Volume per atom, minimum optical phonon frequency and maximum zone-centre phonon frequency without LO shift of crystals of two elements

The values in the table were obtained from PBEsol calculations in VASP 6.6.1 and cover the volume per atom, minimum optical phonon frequency and maximum zone-centre phonon frequency without LO shift of 15 crystals of two elements.

\begin{tabular}{lrrrr}
\hline
crystal & structure & volume per atom (Å³) & min. optical phonon at Γ (cm⁻¹) & max. phonon at Γ, no LO shift (cm⁻¹) \\
\hline
EuH2 & fluorite & 13.7 & 780.61 & 962 \\
MgO & Pm-3n & 14.5 & 186.89 & 686 \\
NiGe2 & fluorite & 15.2 & 181.57 & 208 \\
Ti3Ga & P6\_3/mmc & 15.7 & 135.28 & 292 \\
CoMo2 & Fmmm & 13.5 & 126.94 & 265 \\
Na3P & Fm-3m & 20.7 & 113.02 & 202 \\
FePd3 & P4/mmm & 13.9 & 104.79 & 261 \\
HfO2 & Pbcn & 12.0 & 102.99 & 785 \\
CaEu & P4/mmm & 39.3 & 102.42 & 138 \\
NiAg3 & P4/mmm & 15.0 & 95.10 & 222 \\
GeSn2 & fluorite & 26.9 & 90.86 & 125 \\
ThAu2 & P6/mmm & 21.9 & 65.89 & 146 \\
Ag3As & Pmm2 & 17.1 & 57.62 & 166 \\
GaPb2 & I4/mmm & 26.1 & 35.36 & 113 \\
Bi4Se3 & R-3m & 29.6 & 27.66 & 160 \\
\hline
\end{tabular}

On the whole, the volume per atom was smaller where the maximum zone-centre phonon frequency without LO shift was higher, although the tendency was not strict. MgO did not follow this tendency. Its maximum zone-centre phonon frequency without LO shift was higher than that of CoMo2 (686 cm⁻¹ against 265 cm⁻¹), yet its volume per atom was larger, at 14.5 Å³ against 13.5 Å³. In this set, the volume per atom was largest for CaEu, with 39.3 Å³, and smallest for HfO2, with 12.0 Å³.